**Overview of the calculated surface energy and minimum direct gap of films that contain zirconium**

Calculations with r2SCAN, carried out in VASP, provided the surface energy and minimum direct gap of the 14 films that contain zirconium given in the table.

```
crystal           crystal structure    film  surface energy (J/m²)  minimum direct gap (eV)
ZrHf3O8(100)                   Cmmm   6.8 Å                  0.995                     4.53
ZrO2(100)                  P4_2/nmc  10.8 Å                  1.259                     4.04
ZrHfO4(010)                      Pc  15.1 Å                  2.036                     4.03
ZrTiO4(001)                    P2_1  10.3 Å                  2.498                     3.07
ZrBN2Cl(100)                  I-4m2   7.8 Å                  0.684                     2.80
Cs2ZrI6(111)                  Fm-3m   6.7 Å                  0.061                     2.36
ZrSO(100)                    P4/nmm  10.7 Å                  0.966                     1.88
ZrHfS4(100)                   I-4m2   7.6 Å                  0.447                     1.56
ZrSiGe2O8(100)                 Cmmm   9.3 Å                  1.125                     1.47
ZrGeO4(010)                    Cmmm  10.0 Å                  1.394                     1.26
ZrSe2(100)                   Pca2_1   6.7 Å                  0.785                     1.22
ZrCoSb(110)            half-Heusler   8.6 Å                  1.851                     0.29
ZrSiSe(100)                  P4/nmm   7.2 Å                  1.559                     0.25
Zr2TaSiC4(11-20)               P3m1   6.8 Å                  1.600                     0.23
```

Within this set, the surface energies and minimum direct gaps show no evident correlation. The highest surface energy in the table is found for ZrTiO4(001), at 2.498 J/m², and the lowest for Cs2ZrI6(111), at 0.061 J/m².